## Mean nearest-neighbour distance and maximum atomic spin moment of crystals of two elements

The mean nearest-neighbour distance and maximum atomic spin moment reported here for 8 crystals of two elements are calculated values. I obtained them with PBE, as implemented in SIESTA, and list them in the table. The mean atomic mass is given for reference and comes from the chemical formula, not from any calculation.

```
crystal,structure,mean atomic mass (u),mean nearest-neighbour distance (Å),max. spin moment of an atom (μB)
MnSe,rock salt,66.95,2.73,4.6
MnPd3,I4/mmm,93.55,2.77,4.0
MnRh,CsCl type,78.92,2.63,3.6
Fe2Sb,P4/nmm,77.82,2.62,2.4
In2Co3,R-3m,81.29,2.54,1.3
VO2,I4/m,27.65,1.85,1.0
CoS2,Pa-3,41.02,2.24,0.9
NiCu,CsCl type,61.12,2.46,0.1
```

As a rule, though not without exception, a crystal with a larger mean nearest-neighbour distance also has a larger maximum atomic spin moment here. This does not hold for NiCu and VO2. Although NiCu has the larger mean nearest-neighbour distance (2.46 Å against 1.85 Å), its maximum atomic spin moment (0.1 μB) is smaller than that of VO2 (1.0 μB). In this set, the mean nearest-neighbour distance is largest for MnPd3 and smallest for VO2, at 2.77 Å and 1.85 Å respectively.